A table of density, effective hole mass and mean nearest-neighbour distance for crystals that contain oxygen

Here we look at 7 crystals that contain oxygen. Their density, effective hole mass and mean nearest-neighbour distance, given in the table, come from calculations with rVV10 carried out in the unnamed code.

```
crystal	density (g/cm³)	hole mass (mₑ)	mean nearest-neighbour distance (Å)
Mg2ZnSn5O8 (Pmm2)	5.0	1.664	2.09
Zn3Sn5O8 (P4mm)	5.5	1.496	2.11
H5C4SNO4 (P-1)	1.8	4.340	1.22
MgZn2Sn5O8 (Pmm2)	5.2	1.455	2.10
H3C4S2NO (P-1)	1.8	0.745	1.31
Mg3Sn5O8 (P4mm)	4.8	1.529	2.09
H3Se2C4NO (P-1)	2.8	0.396	1.33
```

Of all the crystals in the table, H5C4SNO4 has the largest effective hole mass, 4.340 mₑ, and H3Se2C4NO the smallest, 0.396 mₑ. No clear connection between the mean nearest-neighbour distance and the effective hole mass can be read from these values.